# Calculated lattice parameter c and mean nearest-neighbour distance of crystals of space group I4/mmm that contain bismuth

Listed here are 6 crystals of space group I4/mmm that contain bismuth together with their lattice parameter c and mean nearest-neighbour distance. The calculations used LDA as implemented in VASP.

| crystal | c (Å) | mean nearest-neighbour distance (Å) |
|---|---|---|
| Bi2SO2 | 11.811 | 2.462 |
| Bi2SeO2 | 12.043 | 2.487 |
| ZnBi2 | 12.083 | 2.992 |
| Bi2TeO2 | 12.517 | 2.532 |
| PdBi2 | 12.665 | 2.930 |
| CdBi2 | 14.248 | 3.252 |

As a rule, the entries with a larger lattice parameter c are also those with a larger mean nearest-neighbour distance. Compare Bi2TeO2 with ZnBi2. Bi2TeO2 has the larger lattice parameter c, 12.517 Å against 12.083 Å, and still its mean nearest-neighbour distance of 2.532 Å is smaller than the 2.992 Å of ZnBi2. Close in lattice parameter c, at 12.043 Å and 12.083 Å, the crystals Bi2SeO2 and ZnBi2 are far apart in mean nearest-neighbour distance, at 2.487 Å and 2.992 Å.